Calculations with PET-MAD-S 1.6 in UPET gave the surface energy and mean nearest-neighbour distance of the 10 films with (111) faces in this table.

```
crystal       crystal structure    film  surface energy (J/m²)  mean nearest-neighbour distance (Å)
W(111)                    Pm-3n   8.4 Å                   3.86                                 2.60
TaCo3(111)           Cu3Au type   4.2 Å                   2.92                                 2.40
VIr3(111)            Cu3Au type   8.8 Å                   2.71                                 2.55
ScIr3(111)           Cu3Au type  11.2 Å                   2.26                                 2.72
LuPd3(111)           Cu3Au type   6.9 Å                   1.59                                 2.83
CuAu3(111)           Cu3Au type   9.2 Å                   0.97                                 2.78
Al3Ag(111)           Cu3Au type   4.7 Å                   0.80                                 2.82
CdAu3(111)           Cu3Au type   9.7 Å                   0.77                                 2.94
In(111)                     bcc   4.3 Å                   0.48                                 3.26
K2PtBr6(111)              Fm-3m   5.8 Å                   0.08                                 2.69
```

At 3.86 J/m², the surface energy of W(111) is the highest. At 0.08 J/m², that of K2PtBr6(111) is the lowest. Crystals with a higher surface energy mostly have a smaller mean nearest-neighbour distance. LuPd3(111) breaks this tendency: its surface energy is higher than that of K2PtBr6(111) (1.59 J/m² against 0.08 J/m²), yet its mean nearest-neighbour distance is larger (2.83 Å against 2.69 Å).